For 15 films with (010) faces, the surface energy, work function and mean nearest-neighbour distance were computed with GPAW 26.7.0 using PBEsol. The values are collected in the table below.

```
crystal         crystal structure    film  surface energy (J/m²)  work function (eV)  mean nearest-neighbour distance (Å)
Cs2Rb(010)                   Fmmm   7.5 Å                    0.1                2.10                                5.003
ScCu(010)                    Cmcm   9.9 Å                    1.3                3.55                                2.643
HfTiNb2C4(010)               C2/m   7.9 Å                    3.6                3.79                                2.125
SrAl2Ga2(010)                C2/m   4.4 Å                    0.9                3.84                                2.777
InCd3(010)                   Immm  11.1 Å                    0.3                3.85                                2.910
TiAl2(010)                   Pmmn   5.6 Å                    1.7                4.03                                2.749
AlCuAg2(010)                   Cm   7.4 Å                    1.4                4.39                                2.555
WMo2C3(010)                    Cm   4.3 Å                    3.9                4.44                                2.066
ZrP2(010)                    Pnma   3.5 Å                    1.3                4.47                                2.333
PdGe(010)                    Pnma   5.3 Å                    1.3                4.56                                2.458
Ag2PdSn(010)               P2_1/m   9.4 Å                    0.9                4.64                                2.759
Ga(010)                      Cmce  19.1 Å                    1.0                4.68                                2.565
Ni2SiGe(010)               Pmn2_1  15.8 Å                    2.0                4.71                                2.301
PdSi(010)                    Pnma   6.9 Å                    1.6                4.71                                2.378
NiSi(010)                    Pmmn   4.9 Å                    2.0                4.72                                2.303
```

Where the surface energy is higher, the mean nearest-neighbour distance is usually smaller. The tendency is not without exceptions. Thus TiAl2(010) has a higher surface energy than ZrP2(010) (1.7 J/m² against 1.3 J/m²), yet its mean nearest-neighbour distance is larger: 2.749 Å compared with 2.333 Å.